**Calculated Fermi velocity and density of states at the Fermi level of crystals of three elements**

For 15 crystals of three elements, the table gives Fermi velocity and density of states at the Fermi level as calculated with PBEsol in FLEUR. The mean atomic mass is not a result of the calculations but follows directly from the formula.

| crystal | mean Fermi velocity (×10⁵ m/s) | DOS at the Fermi level (states/eV per atom) | mean atomic mass (u) |
|---|---|---|---|
| TaRu2W (Heusler) | 2.696 | 1.982 | 141.7 |
| CoNiRu (P3m1) | 2.864 | 1.463 | 72.9 |
| Au2HgN (P4/mmm) | 5.870 | 0.215 | 152.1 |
| TaAl2Ir (I-4m2) | 3.476 | 0.570 | 106.8 |
| CoRhRu (P3m1) | 3.894 | 1.279 | 87.6 |
| HgSnPb2 (Cm) | 10.362 | 0.496 | 183.4 |
| ErVC2 (R-3m) | 0.474 | 4.564 | 60.6 |
| ErNbC2 (R-3m) | 0.423 | 4.881 | 71.0 |
| TiTaRu2 (Heusler) | 3.563 | 0.838 | 107.7 |
| LiVSe2 (R-3m) | 0.870 | 1.459 | 54.0 |
| VAlRe2 (F-43m) | 3.739 | 0.937 | 112.6 |
| TiCrSe2 (P-3m1) | 2.814 | 0.852 | 64.5 |
| TaMoC2 (R-3m) | 6.213 | 0.431 | 75.2 |
| CoIrRu (P3m1) | 4.116 | 1.201 | 117.4 |
| TaCrC2 (R-3m) | 3.727 | 0.524 | 64.2 |

Crystals with a higher Fermi velocity mostly have a lower density of states at the Fermi level, though not without exceptions. Against the trend, the density of states at the Fermi level of CoRhRu (1.279 states/eV per atom) is higher than that of TaAl2Ir (0.570 states/eV per atom), even though the Fermi velocity of CoRhRu is higher, 3.894 ×10⁵ m/s against 3.476 ×10⁵ m/s. Looking at the density of states at the Fermi level alone, the range runs from 0.215 states/eV per atom for Au2HgN to 4.881 states/eV per atom for ErNbC2. On average, the density of states at the Fermi level is 2.600 states/eV per atom for the 4 crystals that contain carbon and 1.027 states/eV per atom for the others.